The following 8 crystals that contain aluminium were calculated with PET-OMAD-S in UPET. The table gives their Grüneisen parameter, maximum zone-centre phonon frequency without LO shift and minimum optical phonon frequency.

| crystal | structure | Grüneisen parameter at 300 K | max. phonon at Γ, no LO shift (cm⁻¹) | min. optical phonon at Γ (cm⁻¹) |
|---|---|---|---|---|
| MgAlAg2 | Heusler | 2.375 | 247.27 | 87 |
| Al3Rh | P-6m2 | 1.838 | 348.40 | 115 |
| LaAl2 | cubic Laves | 1.245 | 305.56 | 83 |
| AlIn3As4 | P-4m2 | 0.731 | 337.28 | 45 |
| GaAl3As4 | R3m | 0.579 | 371.52 | 50 |
| AlInP2 | P3m1 | 0.453 | 404.92 | 70 |
| Al3AsP2 | Imm2 | 0.429 | 428.35 | 102 |
| Al2O3 | Cmc2_1 | −0.471 | 1022.15 | 160 |

The maximum zone-centre phonon frequency without LO shift mostly decreases as the Grüneisen parameter increases, with some exceptions. One exception is Al3Rh compared with LaAl2. Its Grüneisen parameter of 1.838 exceeds the 1.245 of LaAl2, while its maximum zone-centre phonon frequency without LO shift of 348.40 cm⁻¹ is higher than the 305.56 cm⁻¹ of LaAl2. The largest and smallest values of Grüneisen parameter are found for MgAlAg2 (2.375) and Al2O3 (-0.471) respectively.